Computed mean nearest-neighbour distance, minimum direct gap, maximum zone-centre phonon frequency without LO shift and minimum optical phonon frequency for crystals that contain lithium

Each row is one of 10 crystals that contain lithium, and the columns give its mean nearest-neighbour distance, minimum direct gap, maximum zone-centre phonon frequency without LO shift and minimum optical phonon frequency as calculated with PBEsol using VASP 6.6.1.

| crystal | mean nearest-neighbour distance (Å) | minimum direct gap (eV) | max. phonon at Γ, no LO shift (cm⁻¹) | min. optical phonon at Γ (cm⁻¹) |
|---|---|---|---|---|
| LiZnAgS2 (I-4m2) | 2.4981 | 0.806 | 462 | −56.7 |
| NaLi2LaBi2 (P-3m1) | 2.9621 | 0.809 | 336 | 66.9 |
| LiAl2AgTe4 (I-4) | 2.6548 | 1.788 | 329 | 36.9 |
| Na2Li2SO (R-3m) | 2.3641 | 1.847 | 431 | −225.7 |
| Li7AgO4 (R-3m) | 1.8155 | 2.666 | 825 | −108.4 |
| LiGaO2 (P4_12_12) | 1.8626 | 3.287 | 725 | 84.2 |
| Li6SeS2 (I4/mmm) | 2.4775 | 3.292 | 477 | 115.5 |
| LiAlH4 (I4_1/a) | 1.7134 | 3.591 | 1712 | 133.8 |
| LiAsO3 (R-3) | 1.8705 | 3.856 | 714 | 199.9 |
| Li3Cl2F (I4/mmm) | 2.1096 | 6.206 | 526 | −223.5 |

The mean nearest-neighbour distance ranges from 1.7134 Å for LiAlH4 up to 2.9621 Å for NaLi2LaBi2. In most cases a crystal with a larger mean nearest-neighbour distance than another has a lower maximum zone-centre phonon frequency without LO shift. One pair that goes against it is LiZnAgS2 (mean nearest-neighbour distance 2.4981 Å, maximum zone-centre phonon frequency without LO shift 462 cm⁻¹) and Na2Li2SO (mean nearest-neighbour distance 2.3641 Å, maximum zone-centre phonon frequency without LO shift 431 cm⁻¹). LiZnAgS2 has the larger mean nearest-neighbour distance, yet its maximum zone-centre phonon frequency without LO shift is higher. Read any negative frequency in the table as an imaginary frequency. It tells you the structure is not stable in this form.